Crystals that contain boron: band gap and volume per atom

For 8 crystals that contain boron, the band gap and volume per atom shown below come from calculations with PBE+D3(BJ), run in VASP. No calculation was needed for the mean atomic mass, which the formula determines.

```
crystal,structure,mean atomic mass (u),band gap (eV),volume per atom (Å³)
HfB2,P6/mmm,67,0.0,10
HfB4,P6_3/mmc,44,0.0,9
TiB,Cmcm,29,0.0,10
ZrB2,P6/mmm,38,0.0,10
CaB6,Pm-3m,15,0.1,10
BP,P-6m2,21,0.6,16
BP,zinc blende,21,1.2,11
BN,P2_1/m,12,4.1,9
```

By and large, the larger the band gap, the lower the mean atomic mass. Not every pair fits. With a band gap of 1.2 eV, BP (zinc blende) is ahead of CaB6 at 0.1 eV, but its mean atomic mass of 21 u is higher than the 15 u of CaB6. With PBE+D3(BJ), calculated band gaps tend to fall below the measured values.